All values in the following table come from PET-OMat-S calculations in UPET 0.3.1 and give the minimum optical phonon frequency and bulk modulus of 13 crystals that contain tungsten.

```
crystal             min. optical phonon at Γ (cm⁻¹)  bulk modulus (GPa)
WMoSO9 (P2/m)                                -707.6              154.49
WMoO6 (Cmmm)                                 -285.8              161.06
WMoO6 (Fm-3m)                                -182.3              205.08
Pt3W4 (I4mm)                                   34.6              267.48
W5Mo3N8 (Cm)                                   79.9              332.50
ZrHf2WC4 (C2/m)                                93.7              253.76
TiNi3Ir3W (Pmm2)                               95.3              255.14
Cr3Ga2W3 (Pmm2)                                97.2              202.92
HfCo2WSi2 (Pmc2_1)                            103.2              214.10
TaWC (P3m1)                                   117.5              269.21
W2MoSi4Ge2 (C2)                               125.5              191.40
W3MoSi8 (P2/m)                                137.9              211.24
CoW2Si (F-43m)                                151.3              242.90
```

Of all the crystals in the table, W5Mo3N8 has the highest bulk modulus at 332.50 GPa, while WMoSO9 has the lowest at 154.49 GPa. Knowing the minimum optical phonon frequency of a crystal here does not tell you much about its bulk modulus, since the two are not related in any obvious way. The 3 crystals that contain oxygen have a mean bulk modulus of 173.54 GPa, while the others average 244.06 GPa. Where the table gives a negative phonon frequency, the value is really imaginary, and this tells us that the structure as written is not stable. It should be kept in mind that some of these crystals exist only on paper, and calculations like these cannot show whether they can be made.